Each row is one of 8 point defects in crystals that contain nitrogen, and the columns give the gap between filled and empty levels and maximum atomic spin moment. The numbers are calculated, using LDA as implemented in GPAW 26.7.0. We took the structures as relaxed with HSE06 and did not relax them again.

| crystal | crystal structure | defect | gap between filled and empty levels (eV) | max. spin moment of an atom (μB) |
|---|---|---|---|---|
| MgGeN2 | Pna2_1 | Bi-doped, cell of 32 atoms | 0.000 | 0.103 |
| SiN2 | Pa-3 | Rh-doped, cell of 48 atoms | 0.074 | 0.412 |
| BN | wurtzite | Ni-doped, cell of 72 atoms | 0.198 | 1.474 |
| Y2C3N6 | C2/m | Se-doped, cell of 33 atoms | 0.353 | 0.116 |
| LiH3C3N3ClO3 | R3m | H vacancy, cell of 27 atoms | 0.568 | 0.247 |
| Si3Sn3N8 | C2 | Sn vacancy (site 2 of 2), cell of 27 atoms | 0.000 | 0.273 |
| Ge3N4 | P6_3/m | Mn-doped, cell of 42 atoms | 0.032 | 2.482 |
| Si2N2O | Cmc2_1 | W-doped, cell of 60 atoms | 0.519 | 1.242 |

Of all the crystals here, Mn-doped Ge3N4 has the largest maximum atomic spin moment, at 2.482 μB, and Bi-doped MgGeN2 has the smallest, at 0.103 μB. Knowing the maximum atomic spin moment of a crystal here doesn't let you guess its gap between filled and empty levels. There is no clear pattern between them.